For 9 point defects in crystals that contain nitrogen, the distance to the site's neighbours and gap between filled and empty levels were obtained from HISS calculations carried out in the unnamed code, and the results are compiled below.

| crystal | crystal structure | defect | mean distance to neighbours (Å) | gap between filled and empty levels (eV) |
|---|---|---|---|---|
| CuCSN | R3m | 6.25% Cd | 2.3259 | 1.44 |
| Mg2InPN4 | Pmn2_1 | Hg-doped, cell of 64 atoms | 2.3061 | 1.82 |
| Mg2InSbN4 | Pmn2_1 | Ag-doped, cell of 64 atoms | 2.2411 | 1.54 |
| GaN | wurtzite | Sb-doped, cell of 36 atoms | 2.2354 | 2.77 |
| AlN | wurtzite | Sb-doped, cell of 72 atoms | 2.2126 | 3.69 |
| Mg3BN3 | P4/mmm | C-doped, cell of 56 atoms | 2.1758 | 0.00 |
| AlGaPN | Pmn2_1 | 12.5% Mn | 2.0196 | 0.52 |
| Si3N4 | P6_3/m | Pt-doped, cell of 42 atoms | 1.9724 | 2.25 |
| Si2N2O | Cmc2_1 | Nb-doped, cell of 40 atoms | 1.9482 | 3.02 |

A clear connection between distance to the site's neighbours and gap between filled and empty levels cannot be established from these data.